## Elastic constant C12, Poisson's ratio and Young's modulus computed for crystals of the CsCl type

The table below lists the elastic constant C12, Poisson's ratio and Young's modulus of 8 crystals of the CsCl type, calculated with PBE in VASP.

| crystal | C12 (GPa) | Poisson's ratio | Young's modulus (GPa) |
|---|---|---|---|
| RbI | 3.73 | 0.2863 | 14.33 |
| ZnPb | 40.00 | 0.4592 | 10.47 |
| MgSc | 42.31 | 0.2535 | 73.87 |
| AgPb | 51.07 | 0.4365 | 20.13 |
| VMn | 119.09 | 0.2856 | 312.80 |
| NbMo | 136.33 | 0.3345 | 215.73 |
| FeRu | 185.72 | 0.3101 | 246.19 |
| CuRu | 210.19 | 0.3659 | 174.40 |

There is a tendency for the elastic constant C12 to increase along with the Young's modulus: crystals with a higher Young's modulus mostly have a higher elastic constant C12. One departure from the trend involves VMn and CuRu: VMn has the higher Young's modulus of the two (312.80 GPa versus 174.40 GPa) but the lower elastic constant C12 (119.09 GPa versus 210.19 GPa).